## Crystals of four elements and their calculated volume per atom, bulk modulus, formation energy and shear modulus

We list below the volume per atom, bulk modulus, formation energy and shear modulus of 6 crystals of four elements. None of these numbers is measured: all come from PBE calculations run in Quantum ESPRESSO.

\begin{tabular}{lrrrr}
\hline
crystal & volume per atom (Å³) & bulk modulus (GPa) & formation energy (eV/atom) & shear modulus (GPa) \\
\hline
SrCa2SbN (P4/mmm) & 24.83 & 53 & -1.03 & 44.6 \\
Ba3SrCl4F4 (I4mm) & 23.31 & 41 & -3.28 & 17.7 \\
BeCdSeS (P3m1) & 21.44 & 57 & -0.58 & 22.9 \\
CaAg2IN (P4/mmm) & 20.79 & 62 & -0.22 & 22.6 \\
MgZn2CdO4 (Amm2) & 13.95 & 105 & -1.57 & 30.0 \\
MgGa4CdO8 (F-43m) & 11.38 & 159 & -1.85 & 61.7 \\
\hline
\end{tabular}

The volume per atom ranges from 11.38 Å³ for MgGa4CdO8 up to 24.83 Å³ for SrCa2SbN. In most of the table, the volume per atom falls as the bulk modulus rises, so that a higher bulk modulus tends to come with a smaller volume per atom. SrCa2SbN and Ba3SrCl4F4 go against this. Although SrCa2SbN has the higher bulk modulus of the two (53 GPa and 41 GPa), its volume per atom of 24.83 Å³ is larger than the 23.31 Å³ of Ba3SrCl4F4. Splitting the table in two, we find a mean volume per atom of 15.59 Å³ for the 3 crystals that contain cadmium and of 22.98 Å³ for the rest.

PBE usually gives volumes slightly larger than measured, and so densities slightly too low. These calculations say nothing about whether each crystal can be made. Several are known only on paper.